### Crystals of the CsCl type and their elastic constant C11 and lattice parameter a

We ran LDA calculations in Quantum ESPRESSO 7.5 for 12 crystals of the CsCl type. The table shows the resulting elastic constant C11 and lattice parameter a.

```
crystal,C11 (GPa),a (Å)
VMn,561,2.81
TiRe,411,3.06
VRu,380,2.95
AlCo,329,2.79
TiMo,256,3.10
AlNi,236,2.83
ScAg,129,3.33
MgAu,122,3.22
YZn,104,3.47
YMg,57,3.70
LiPb,54,3.45
LiMg,40,3.35
```

Crystals with a larger lattice parameter a tend to have a lower elastic constant C11. The trend is not strict. For TiRe the lattice parameter a is 3.06 Å, for AlCo it is 2.79 Å. So TiRe has the larger lattice parameter a. But the elastic constant C11 of TiRe (411 GPa) is higher than that of AlCo (329 GPa). Likewise, YZn does not follow the trend when set against LiMg. Its lattice parameter a is larger (3.47 Å versus 3.35 Å). But its elastic constant C11 is higher (104 GPa versus 40 GPa). LiMg has the lowest elastic constant C11 of all entries. VMn has the highest elastic constant C11.